### Point defects in crystals that contain scandium: computed distance to the site's neighbours and change in volume per atom

Below you find the distance to the site's neighbours and change in volume per atom for 10 point defects in crystals that contain scandium. The numbers are calculated values. We used LDA in the unnamed plane-wave code.

```
crystal,crystal structure,defect,mean distance to neighbours (Å),change in volume (%)
Sc2InN3,P-3m1,"Mg-doped, +3% biaxial strain in the (0001) plane, cell of 24 atoms",2.303,-0.8
Sc4C3,R-3m,4.76% N,2.358,-0.5
Sc4Co7Ge6,Im-3m,8.33% Si,2.333,-0.4
ScAlGaInO6,R3,"Mg-doped, cell of 40 atoms",2.094,-0.4
MgSc4Al2Cd,R-3m,"In-doped, cell of 32 atoms",2.951,0.0
YSc2In2N5,Imm2,"O-doped, cell of 30 atoms",2.321,0.0
YScAl2O6,R3,"Ge-doped, cell of 40 atoms",2.093,0.0
ScInCdO4,R3m,"Zr-doped, cell of 28 atoms",2.161,0.2
Sc3In2N5,R-3m,"Cd-doped, cell of 30 atoms",2.360,0.3
ScTaO4,Pc,12.5% F,2.141,1.8
```

Knowing the change in volume per atom of a crystal in this table does not tell you much about its distance to the site's neighbours. The 4 crystals that contain oxygen have a mean distance to the site's neighbours of 2.122 Å. For the others the mean is 2.438 Å. In-doped MgSc4Al2Cd has the largest distance to the site's neighbours in the table, at 2.951 Å. Ge-doped YScAl2O6 has the smallest distance to the site's neighbours, at 2.093 Å.